**Crystals of space group P3m1 that contain phosphorus and their calculated elastic constant C33, elastic constant C44, volume per atom and Young's modulus**

The table lists the elastic constant C33, elastic constant C44, volume per atom and Young's modulus of 8 crystals of space group P3m1 that contain phosphorus, calculated with PBE in SIESTA 5.4.2.

```
crystal    C33 (GPa)  C44 (GPa)  volume per atom (Å³)  Young's modulus (GPa)
CaMn2AsP       118.9       47.0                 19.70                   90.5
AlIn2AsP2      122.9       29.5                 25.86                   84.6
AlGa2SbP2      131.5       33.1                 24.02                   91.2
AlGa2AsP2      148.4       40.2                 22.20                  112.5
Al3AsP2        153.7       39.5                 21.95                  112.0
GaAlP2         169.2       38.6                 21.12                  116.8
AlGaPN         234.3       49.4                 16.15                  128.7
B2PN           629.5      163.0                  8.96                  423.8
```

Crystals with a larger volume per atom tend to have a lower elastic constant C44. The tendency does not hold for AlGa2AsP2 relative to GaAlP2: with 22.20 Å³ against 21.12 Å³, AlGa2AsP2 has the larger volume per atom, but its elastic constant C44 of 40.2 GPa is higher than that of GaAlP2, 38.6 GPa. The volume per atom ranges from 8.96 Å³ for B2PN to 25.86 Å³ for AlIn2AsP2.